Crystals of space group I4/mmm and their densities of states near the Fermi level

In this section I turn to 11 crystals of space group I4/mmm. Their densities of states near the Fermi level, as listed below, come from calculations with r2SCAN that I carried out in VASP 6.6.1. The geometries come from an earlier relaxation with PBEsol. The mean atomic mass in the table is not a result of the calculations. It follows directly from the chemical formula.

```
crystal   DOS within 0.2 eV of the Fermi level (states/eV per atom)  mean atomic mass (u)
Y2CuO4                                                        0.095                    44
HfTi2C3                                                       0.121                    52
Zr2HfC3                                                       0.122                    66
ZrHf4N5                                                       0.293                    88
Al6Cu2Ru                                                      0.378                    43
YPd2Si2                                                       0.448                    72
Nb2Cr2C3                                                      0.558                    47
TaAl2                                                         0.621                    78
ZrW2Si2                                                       0.727                   103
Li2Sc                                                         0.744                    20
Mo4N3                                                         0.884                    61
```

No crystal in the table exceeds Mo4N3 in density of states near the Fermi level (0.884 states/eV per atom), and none falls below Y2CuO4 (0.095 states/eV per atom). The density of states near the Fermi level gives little indication of the mean atomic mass here. The two do not appear to be related in any clear way.